**Calculation of longitudinal speed of sound, Young's modulus and volume per atom for crystals that contain carbon**

The longitudinal speed of sound, Young's modulus and volume per atom of 9 crystals that contain carbon have been calculated with SevenNet-0, using SevenNet 0.13.0. The results are collected in the following table. The values of mean atomic mass were obtained from the formula, not from the calculations.

| crystal | structure | longitudinal speed of sound (km/s) | Young's modulus (GPa) | volume per atom (Å³) | mean atomic mass (u) |
|---|---|---|---|---|---|
| SiC | zinc blende | 10.72 | 299.58 | 10.49 | 20 |
| TiNbC2 | P4/mmm | 8.54 | 347.43 | 10.88 | 41 |
| Nb8CN7 | P-3m1 | 7.37 | 264.30 | 11.01 | 53 |
| Hf2Ti2NbC3N2 | Imm2 | 7.15 | 358.57 | 11.18 | 61 |
| ZrInCN | P4/mmm | 6.78 | 261.85 | 12.93 | 58 |
| HfTaC2 | P-3m1 | 5.72 | 330.83 | 12.31 | 96 |
| TaVCN | R-3m | 5.49 | 164.05 | 10.04 | 64 |
| Hf8C3N3 | Cm | 5.01 | 229.32 | 13.89 | 108 |
| NdCN2F | Cmcm | 4.92 | 89.98 | 12.99 | 41 |

Crystals with a higher longitudinal speed of sound tend to have a higher Young's modulus as well. This tendency is not followed by SiC and Hf2Ti2NbC3N2. Although SiC has the higher longitudinal speed of sound (10.72 km/s, compared with 7.15 km/s for Hf2Ti2NbC3N2), its Young's modulus of 299.58 GPa is lower than the 358.57 GPa of Hf2Ti2NbC3N2.